**Effective hole masses of crystals that contain titanium**

The table lists 6 crystals that contain titanium together with their effective hole masses, as calculated with LDA in Quantum ESPRESSO 7.5. For the geometry, we relied on structures relaxed earlier with PBE. The mean atomic mass in the table follows from the formula alone, so no calculation was needed for it.

```
crystal                hole mass (mₑ)  mean atomic mass (u)
TiPtSi (half-Heusler)            0.75                    90
Mg2TiSiO6 (R3)                   1.62                    22
Ti2Pt2SiGe (P-4m2)               0.69                    98
TiPtGe (half-Heusler)            0.63                   105
TiSiC2 (P3m1)                    0.77                    25
ZrHf2TiO8 (Pmm2)                 2.78                    52
```

- ZrHf2TiO8 comes out on top for effective hole mass with 2.78 mₑ, while TiPtGe sits at the bottom with 0.63 mₑ.
- Where the mean atomic mass is higher, the effective hole mass is usually smaller.
- Compare ZrHf2TiO8 with Mg2TiSiO6. The mean atomic mass is higher for ZrHf2TiO8 (52 u against 22 u), but the effective hole mass of ZrHf2TiO8 is larger (2.78 mₑ against 1.62 mₑ).